A survey of net spin moment per atom and density in crystals that contain vanadium

For 11 crystals that contain vanadium we collect here the net spin moment per atom and density, obtained from calculations with PBE in the unnamed code.

```json
[
  {"crystal": "V3Hg8Pd", "structure": "P4/mmm", "net moment per atom (μB)": 0.777, "density (g/cm³)": 12.809},
  {"crystal": "VAlNi2O6", "structure": "R3", "net moment per atom (μB)": 0.400, "density (g/cm³)": 5.106},
  {"crystal": "TaVC2", "structure": "Pmm2", "net moment per atom (μB)": 0.275, "density (g/cm³)": 10.071},
  {"crystal": "TiV3O8", "structure": "Pmmm", "net moment per atom (μB)": 0.250, "density (g/cm³)": 4.482},
  {"crystal": "CaMgV2P4", "structure": "P4/mmm", "net moment per atom (μB)": 0.238, "density (g/cm³)": 3.484},
  {"crystal": "TiVO4", "structure": "P2_1/c", "net moment per atom (μB)": 0.167, "density (g/cm³)": 4.372},
  {"crystal": "VP2O7", "structure": "P2_1", "net moment per atom (μB)": 0.100, "density (g/cm³)": 2.847},
  {"crystal": "TaVSe5", "structure": "Pm", "net moment per atom (μB)": 0.099, "density (g/cm³)": 5.536},
  {"crystal": "Ba2VAsO6", "structure": "P4/mmm", "net moment per atom (μB)": 0.018, "density (g/cm³)": 6.206},
  {"crystal": "V2PBr", "structure": "Amm2", "net moment per atom (μB)": 0.000, "density (g/cm³)": 4.891},
  {"crystal": "ZrNbVN3", "structure": "I4mm", "net moment per atom (μB)": 0.000, "density (g/cm³)": 7.075}
]
```

The net spin moment per atom does not follow the density in any recognisable way across this set.